**Computed work function, layer spacing and density of states near the Fermi level, sheets that contain selenium**

This page collects work function, layer spacing and density of states near the Fermi level for 9 sheets that contain selenium. All values come from PBE+D3(BJ) calculations in the unnamed code.

```
crystal        form  work function (eV)  layer spacing (Å)  DOS within 0.2 eV of the Fermi level (states/eV per atom)
Ta2PdSe5   2 layers               5.017             6.4554                                                        0.2
ReWSe4     3 layers               4.139             6.4338                                                        0.4
ReMoSe4    3 layers               4.201             6.4017                                                        0.4
NbSe2      2 layers               5.543             6.3365                                                        0.9
Ta3VSe8    2 layers               4.853             6.3072                                                        0.4
TaMoSe4    2 layers               5.431             6.2987                                                        0.6
NbWSe4     2 layers               5.402             6.2595                                                        0.5
NbW2Se2S4  2 layers               5.609             6.0655                                                        0.4
TiSnSe3S   2 layers               5.721             5.9745                                                        0.2
```

Most crystals that have a larger work function show a smaller layer spacing. Compare Ta2PdSe5 with ReMoSe4: Ta2PdSe5 has the larger work function, 5.017 eV against 4.201 eV, while its layer spacing of 6.4554 Å is larger than the 6.4017 Å of ReMoSe4.